Here are 6 crystals of space group I-4, each with its bulk modulus, band gap and elastic constant C44 as calculated using r2SCAN in the unnamed plane-wave code.

| crystal | bulk modulus (GPa) | band gap (eV) | C44 (GPa) |
|---|---|---|---|
| BeTeO4 | 23.96 | 3.51 | 19.2 |
| SiGeO4 | 28.17 | 5.59 | 22.8 |
| Li2CdSiSe4 | 36.23 | 2.94 | 23.0 |
| BeSeO4 | 33.54 | 5.19 | 33.1 |
| Cu2SiSnP4 | 90.36 | 0.00 | 35.0 |
| BeSO4 | 36.21 | 7.89 | 38.8 |

On the whole, crystals with a higher elastic constant C44 also have a higher bulk modulus, though the rule is not strict. The comparison of BeSeO4 with Li2CdSiSe4 goes against the trend. With 33.1 GPa to 23.0 GPa, BeSeO4 has the higher elastic constant C44, but with 33.54 GPa to 36.23 GPa, its bulk modulus is the lower of the two.